### Values of Fermi velocity, volume per atom, density and density of states near the Fermi level in elemental crystals

For 12 elemental crystals, we calculated the Fermi velocity, volume per atom, density and density of states near the Fermi level with revTPSS, using VASP. The results are collected in the table below.

```
crystal  structure  mean Fermi velocity (×10⁵ m/s)  volume per atom (Å³)  density (g/cm³)  DOS within 0.2 eV of the Fermi level (states/eV per atom)
Pd             fcc                             3.0                 14.58            12.12                                                        2.1
La             fcc                             4.5                 34.57             6.67                                                        1.8
Y              fcc                             3.5                 31.72             4.65                                                        1.6
Nb             hcp                             4.7                 18.45             8.36                                                        1.4
Mo             hcp                             5.2                 15.83            10.07                                                        1.3
W              fcc                             4.8                 16.11            18.95                                                        1.3
Ta             fcc                             5.7                 18.32            16.40                                                        1.2
Co             hcp                             3.8                 10.40             9.41                                                        0.8
Te           Pm-3m                            16.2                 31.86             6.65                                                        0.5
In        I4_1/amd                            13.5                 26.34             7.24                                                        0.5
Si        I4_1/amd                            12.9                 14.82             3.15                                                        0.3
Ag        P6_3/mmc                            13.7                 16.67            10.74                                                        0.3
```

On the whole, the density of states near the Fermi level falls as the Fermi velocity rises. The trend does not hold for Mo and Co. Although the Fermi velocity of Mo is higher (5.2 ×10⁵ m/s versus 3.8 ×10⁵ m/s), its density of states near the Fermi level (1.3 states/eV per atom) is higher than that of Co (0.8 states/eV per atom).